For 16 point defects in crystals that contain tin, the distance to the site's neighbours and change in volume per atom were computed at the SevenNet-0 level with SevenNet. The values are given in the table.

```
crystal      crystal structure                      defect  mean distance to neighbours (Å)  change in volume (%)
Ba2TiSnO6                 Pmm2  Cl-doped, cell of 40 atoms                             2.39                   3.1
Cd2SnO4                   Pbam  Al-doped, cell of 28 atoms                             2.07                  −2.7
Sn3PbTe4                  Cmmm  Bi-doped, cell of 32 atoms                             3.18                   0.5
Si2SnO6                     C2   N-doped, cell of 36 atoms                             1.73                  −2.9
HfSnO4                  Pmn2_1  Ta-doped, cell of 24 atoms                             2.03                   0.5
Sc2ZnSnO6                   R3                     8.33% N                             2.18                   1.5
PtSn                 NiAs type  Ni-doped, cell of 32 atoms                             2.71                  −0.9
AlAgSnTe4                  I-4  Hg-doped, cell of 35 atoms                             2.87                  −0.2
Sn3N4                   P6_3/m  Ge-doped, cell of 28 atoms                             2.43                   4.8
SiSnC2                    P3m1                    8.33% Ga                             2.12                   0.9
Ge3Sn3N8                   P-6   C-doped, cell of 28 atoms                             1.99                   0.4
SnGeSiC                    R3m   N-doped, cell of 28 atoms                             1.76                   0.1
GeSn3O8                   Immm  Ga-doped, cell of 24 atoms                             2.03                  −1.7
SrSnF4                    R-3m   O-doped, cell of 24 atoms                             2.37                   0.1
Ge7Sn                    I-42m  Al-doped, cell of 32 atoms                             2.51                  −1.5
Ge3Sn3TeSe5               P3m1  Sb-doped, cell of 36 atoms                             3.08                   0.1
```

The largest change in volume per atom in the table was found for Ge-doped Sn3N4, at 4.8 %, and the smallest for N-doped Si2SnO6, at −2.9 %. The values gave no indication of a clear link between the change in volume per atom and the distance to the site's neighbours.